**Calculated formation energy and mean nearest-neighbour distance of crystals of space group P3m1**

For 13 crystals of space group P3m1, we calculated the formation energy and mean nearest-neighbour distance using MACE-MPA-0 as implemented in MACE, and the results are collected here. The mean atomic mass comes from the formula alone and needs no calculation.

```
crystal          formation energy (eV/atom)  mean nearest-neighbour distance (Å)  mean atomic mass (u)
Al5Ga5P2C6                             0.14                                2.054                 34.31
Ba2SrTi3O9                            −3.25                                2.055                 43.32
MnSnPN                                 0.00                                2.065                 54.66
NbInC2                                 0.55                                2.096                 57.94
LaLu2TiO6                             −3.41                                2.189                 63.27
ZrSiSnC                                0.01                                2.313                 62.51
Si5Ge                                  0.01                                2.371                 35.51
Co2Pt3Ru2Si2Ge2                       −0.22                                2.455                100.61
CaZn2HgS4                             −0.85                                2.459                 62.46
MgHg2SeS2                             −0.53                                2.557                 94.76
Al2GaSb2As                            −0.24                                2.574                 73.69
TiSnSe                                −0.54                                2.666                 81.85
NbWMo                                 −0.06                                2.775                124.23
```

As a general tendency, the mean atomic mass is higher in crystals whose mean nearest-neighbour distance is larger. An exception appears for Si5Ge and NbInC2, where Si5Ge has the larger mean nearest-neighbour distance (2.371 Å against 2.096 Å) but a lower mean atomic mass (35.51 u against 57.94 u). At the two ends of the mean nearest-neighbour distance range sit NbWMo, with 2.775 Å, and Al5Ga5P2C6, with 2.054 Å. The mean nearest-neighbour distance hardly separates Co2Pt3Ru2Si2Ge2 (2.455 Å) from CaZn2HgS4 (2.459 Å), whereas the mean atomic mass does (100.61 u versus 62.46 u).